Crystals that contain ruthenium and their density of states near the Fermi level, degree of spin polarisation near the Fermi level and net spin moment per atom

Calculations with FLEUR MaX-R8.1 at the LDA level have now been completed for 18 crystals that contain ruthenium, and the table gives their density of states near the Fermi level, degree of spin polarisation near the Fermi level and net spin moment per atom. These results rest on structures relaxed earlier with PBE. The mean atomic mass is not a calculated result but follows from the formula.

| crystal | mean atomic mass (u) | DOS within 0.2 eV of the Fermi level (states/eV per atom) | degree of spin polarisation (%) | net moment per atom (μB) |
|---|---|---|---|---|
| Sr2NbRuO6 (I4/m) | 46.5 | 0.5 | 28.6 | 0.06 |
| NbRuPb2O6 (I4/m) | 70.4 | 0.5 | 25.2 | 0.05 |
| Sr2RuSnO6 (C2/m) | 49.1 | 0.5 | 95.1 | 0.20 |
| Cu6PdRuN2 (P4/mmm) | 61.7 | 0.6 | 53.1 | 0.15 |
| MnRu (CsCl type) | 78.0 | 0.7 | 65.4 | 1.51 |
| CaRuO3 (cubic perovskite) | 37.8 | 0.8 | 15.0 | 0.24 |
| NbMnRu2 (Heusler) | 87.5 | 0.8 | 62.6 | 1.00 |
| CaRuO3 (I4/mcm) | 37.8 | 0.8 | 17.2 | 0.19 |
| SrCaRu2O6 (P4/mmm) | 42.6 | 0.9 | 11.9 | 0.17 |
| VRuN2 (P4/mmm) | 45.0 | 1.0 | 14.4 | 0.05 |
| Co2AgRu (P3m1) | 81.7 | 1.0 | 4.3 | 0.72 |
| AlCoRu (I4mm) | 62.3 | 1.1 | 4.3 | 0.60 |
| ZrCrRu2 (P4/mmm) | 86.3 | 1.1 | 73.5 | 0.51 |
| FeRu (Cmmm) | 78.5 | 1.5 | 4.0 | 1.49 |
| CoNi2Ru (Cc) | 69.3 | 1.6 | 28.1 | 0.62 |
| Co3Ru (C2/m) | 69.5 | 1.6 | 9.7 | 0.72 |
| Co2Ru (C2/m) | 73.0 | 1.6 | 9.7 | 0.69 |
| NdRuO3 (cubic perovskite) | 58.7 | 2.8 | 76.5 | 0.54 |

Where the mean atomic mass is higher, the net spin moment per atom is usually larger too. The trend does not hold for NbRuPb2O6 and CaRuO3 (cubic perovskite). Although NbRuPb2O6 has the higher mean atomic mass (70.4 u against 37.8 u), its net spin moment per atom is smaller: 0.05 μB against 0.24 μB.

Some of these crystals exist only on paper, and calculations like these do not tell whether all of them can be made.